Calculations with r2SCAN in VASP 6.6.1 gave the density of states near the Fermi level, change in volume per atom and distance to the site's neighbours of 18 point defects in crystals that contain palladium. The table shows the results.

```
crystal      crystal structure                                           defect  DOS within 0.4 eV of the Fermi level (states/eV per atom)  change in volume (%)  mean distance to neighbours (Å)
NiPdSi                   P-62m                       Ge-doped, cell of 27 atoms                                                       0.27                 0.855                           2.4109
Pd4S                   P-42_1c                       Se-doped, cell of 40 atoms                                                       0.56                 0.773                           2.4884
PdPtSi            half-Heusler                       Au-doped, cell of 24 atoms                                                       0.40                 1.042                           2.5238
Pd2Si                    P-62m                                         11.1% Ga                                                       0.25                 0.746                           2.5354
CaPd2Ge2                I4/mmm                       As-doped, cell of 25 atoms                                                       0.49                 0.046                           2.5415
NiPdSi2                   Pmm2                                          6.25% C                                                       0.28                -1.010                           2.5503
NiPdGe2                 P2_1/m                                           25% Ga                                                       0.28                -0.789                           2.5863
AlPd                 CsCl type                       Ge-doped, cell of 32 atoms                                                       0.32                 0.365                           2.6609
PdTeSe                    P3m1                       Br-doped, cell of 27 atoms                                                       0.41                 0.151                           2.6745
PdPtSi2                 Pmc2_1  25% As, +2.4% biaxial strain in the (010) plane                                                       0.31                 2.346                           2.6901
Pd2Pt2Si3Ge                 Pm                                         12.5% Au                                                       0.27                 0.799                           2.7405
Pd                         fcc                                         12.5% Cu                                                       1.23                -2.637                           2.7430
LaAl3Pd2                P6/mmm                                         5.56% In                                                       0.46                 1.038                           2.7995
PdBi                 NiAs type                                           25% Sb                                                       0.45                -2.217                           2.8002
LiMgPdSn                 F-43m                                         12.5% In                                                       0.24                 0.794                           2.8015
MgPd3               Cu3Au type                                         11.1% Ce                                                       0.77                 1.799                           2.8476
AgAuPd4Sn4                  Pm                                           25% Sb                                                       0.30                 0.819                           2.9174
LaPd2Sb2                P4/nmm                        Y-doped, cell of 30 atoms                                                       0.38                -0.561                           3.5598
```

We find no clear link between the density of states near the Fermi level and the distance to the site's neighbours here. The lowest density of states near the Fermi level belongs to LiMgPdSn with 12.5% In (0.24 states/eV per atom). The highest belongs to Pd with 12.5% Cu (1.23 states/eV per atom).